The distance to the site's neighbours and change in volume per atom of 18 point defects in crystals that contain boron are given in the table. All of them were obtained from calculations with MACE-MPA-0 in MACE.

| crystal | crystal structure | defect | mean distance to neighbours (Å) | change in volume (%) |
|---|---|---|---|---|
| AlBSb2 | R3m | Zn-doped, cell of 28 atoms | 2.676 | 3.59 |
| Cr3MoB4 | Amm2 | 11.1% W | 2.294 | 2.01 |
| Mg3BN3 | P4/mmm | Si-doped, cell of 56 atoms | 2.444 | 3.03 |
| SrB4S7 | Pmn2_1 | 7.14% As | 2.045 | 1.97 |
| Co2B | I4/mcm | 12.5% C | 2.120 | −0.51 |
| BP | wurtzite | Ge-doped, cell of 36 atoms | 2.044 | 0.86 |
| Fe3Ni20B6 | Fm-3m | Zn-doped, cell of 29 atoms | 2.268 | 0.92 |
| LaB6 | Pm-3m | Nd-doped, cell of 28 atoms | 3.064 | −0.35 |
| Ni2B | I4/mcm | 12.5% Ga | 2.306 | 5.15 |
| TiCrB | P-62m | 16.7% Cl | 2.376 | 4.73 |
| AlBN2 | Pmc2_1 | Pb-doped, cell of 32 atoms | 2.142 | 4.82 |
| Ta3B4 | Immm | N-doped, cell of 35 atoms | 2.086 | 0.43 |
| Mg2B2O5 | P-1 | 10% N | 1.386 | 1.98 |
| YRu3B2 | P6/mmm | 25% P | 2.282 | 4.25 |
| V5SiB2 | I4/mcm | 10% Nb | 2.596 | 2.81 |
| Ba3BAsO3 | P6_3/mmc | 5.56% F | 1.476 | 0.13 |
| B6PN5 | Cm | S-doped, cell of 36 atoms | 1.859 | 3.75 |
| LaB4C2 | Amm2 | Hf-doped, cell of 28 atoms | 2.961 | 0.17 |

The change in volume per atom ranges from −0.51 % for Co2B with 12.5% C up to 5.15 % for Ni2B with 12.5% Ga. There is no clear pattern linking the change in volume per atom to the distance to the site's neighbours in these data. With a change in volume per atom of 2.01 %, Cr3MoB4 with 11.1% W is very close to Mg2B2O5 with 10% N at 1.98 %. Even so, the distance to the site's neighbours of Cr3MoB4 with 11.1% W is 2.294 Å, clearly apart from the 1.386 Å of Mg2B2O5 with 10% N.